The table lists 10 point defects in crystals that contain titanium together with their distance to the site's neighbours, density of states near the Fermi level and change in volume per atom. All values were calculated with PBEsol in the unnamed code.

```
crystal	crystal structure	defect	mean distance to neighbours (Å)	DOS within 0.4 eV of the Fermi level (states/eV per atom)	change in volume (%)
Hf4Ti3N7	R-3m	4.76% P	2.40	0.356	2.6
Ti2O3	R-3c	16.7% F	2.24	0.427	1.7
ZrTi2Cr2N5	R3m	20% C	2.18	0.441	1.6
TiTaC2	Pmmn	Hf-doped, cell of 32 atoms	2.23	0.295	1.4
TiPd3	P6_3/mmc	Au-doped, cell of 48 atoms	2.76	0.541	0.4
TiAl2NiCu4	Pmmm	12.5% Ge, +1% biaxial strain in the (010) plane	2.66	0.576	0.3
HfTi2NbN4	C2/m	16.7% Zr	2.22	0.388	0.1
TiPt3	Cu3Au type	Ir-doped, cell of 32 atoms	2.74	0.633	-0.3
Ti	hcp	Al-doped, cell of 36 atoms	2.85	1.243	-0.3
TiAg	P4/nmm	V-doped, cell of 32 atoms	2.82	0.644	-0.7
```

On the whole, a higher density of states near the Fermi level goes with a larger distance to the site's neighbours in this table. A few crystals may not follow this. The tendency does not hold everywhere. Take ZrTi2Cr2N5 with 20% C and Hf4Ti3N7 with 4.76% P. The density of states near the Fermi level of ZrTi2Cr2N5 with 20% C is 0.441 states/eV per atom and that of Hf4Ti3N7 with 4.76% P is 0.356 states/eV per atom, so ZrTi2Cr2N5 with 20% C has the higher density of states near the Fermi level. Even so, the distance to the site's neighbours of ZrTi2Cr2N5 with 20% C is smaller than that of Hf4Ti3N7 with 4.76% P, 2.18 Å compared with 2.40 Å. Of all the crystals here, Al-doped Ti has the highest density of states near the Fermi level, with 1.243 states/eV per atom. The lowest density of states near the Fermi level is found for Hf-doped TiTaC2, with 0.295 states/eV per atom.